This memo covers 11 point defects in crystals that contain phosphorus. For each one the table gives the distance to the site's neighbours and change in volume per atom, calculated with GFN1-xTB in tblite.

| crystal | crystal structure | defect | mean distance to neighbours (Å) | change in volume (%) |
|---|---|---|---|---|
| AlGaAsP | R3m | In-doped, cell of 28 atoms | 2.65 | 1.3 |
| AlGa3As3P | Cm | 16.7% Ge | 2.64 | 0.0 |
| Al4As3P | Amm2 | 5.56% C | 2.05 | -2.2 |
| Al5As4P | R3m | In-doped, cell of 30 atoms | 2.66 | 1.3 |
| Al5GaSbAs3P2 | Cm | 10% Zn | 2.65 | 0.4 |
| Ga3InP4 | R3m | Se-doped, cell of 32 atoms | 2.57 | 1.8 |
| InP | zinc blende | Re-doped, cell of 32 atoms | 2.34 | -0.9 |
| In4SbAsP2 | P-42m | Te-doped, cell of 32 atoms | 2.84 | 0.8 |
| AlIn2P3 | P3m1 | S-doped, cell of 24 atoms | 2.56 | 0.6 |
| Al7As5P2 | R3m | Be-doped, cell of 42 atoms | 2.30 | -1.5 |
| Al2GaP3 | Cm | 25% Zn | 2.53 | 0.6 |

I see a tendency for the distance to the site's neighbours to follow the change in volume per atom: where the change in volume per atom is larger, the distance to the site's neighbours is mostly larger too. Not every crystal fits. Compared with Te-doped In4SbAsP2, Se-doped Ga3InP4 has a larger change in volume per atom (1.8 % versus 0.8 %) but a smaller distance to the site's neighbours (2.57 Å versus 2.84 Å).